# Calculated surface energy and mean nearest-neighbour distance of films with (100) faces

Calculations with MACE-MPA-0 in MACE give the surface energy and mean nearest-neighbour distance of the 18 films with (100) faces collected in the table.

| crystal | crystal structure | film | surface energy (J/m²) | mean nearest-neighbour distance (Å) |
|---|---|---|---|---|
| PtSi(100) | Pnma | 13.9 Å | 1.453 | 2.41 |
| TiWSi2(100) | Pmn2_1 | 4.0 Å | 1.632 | 2.55 |
| CO2(100) | P4_12_12 | 10.2 Å | -0.573 | 1.33 |
| YMnAs2(100) | P4/nmm | 7.7 Å | 1.041 | 2.57 |
| NbVO4(100) | Imm2 | 4.0 Å | 0.456 | 1.88 |
| LaMnFeGe2(100) | I-4m2 | 8.2 Å | 1.238 | 2.50 |
| HfSnO4(100) | Cmmm | 13.4 Å | 0.870 | 2.05 |
| NbW2Mo2(100) | C2/m | 13.1 Å | 3.728 | 2.72 |
| HfSiTe(100) | P4/nmm | 3.7 Å | 1.099 | 2.74 |
| TiRuO4(100) | P-42_1m | 4.7 Å | 0.923 | 1.86 |
| TaZn2N3(100) | Cmc2_1 | 4.9 Å | 0.975 | 1.94 |
| TiVO4(100) | Cmmm | 13.0 Å | 0.239 | 1.87 |
| CoRuSi2(100) | P2_1 | 4.6 Å | 2.261 | 2.34 |
| TaV(100) | Cmmm | 9.6 Å | 2.509 | 2.62 |
| NbCuO3(100) | C2/m | 7.6 Å | 0.484 | 1.86 |
| MgTa2O6(100) | P4_2/mnm | 7.1 Å | 0.990 | 1.93 |
| Zn2CdS3(100) | I-4m2 | 3.9 Å | 0.287 | 2.32 |
| SiGeO4(100) | P-42_1m | 4.3 Å | 0.883 | 1.75 |

By and large, mean nearest-neighbour distance and surface energy rise together in this table, with a larger mean nearest-neighbour distance usually meaning a higher surface energy. The tendency has exceptions. One is Zn2CdS3(100), which has a larger mean nearest-neighbour distance than TiRuO4(100) (2.32 Å against 1.86 Å) but a surface energy of 0.287 J/m², lower than the 0.923 J/m² of TiRuO4(100). With a mean nearest-neighbour distance of 2.72 Å, NbW2Mo2(100) is very close to HfSiTe(100), at 2.74 Å. The surface energy is another matter: 3.728 J/m² for NbW2Mo2(100), 1.099 J/m² for HfSiTe(100).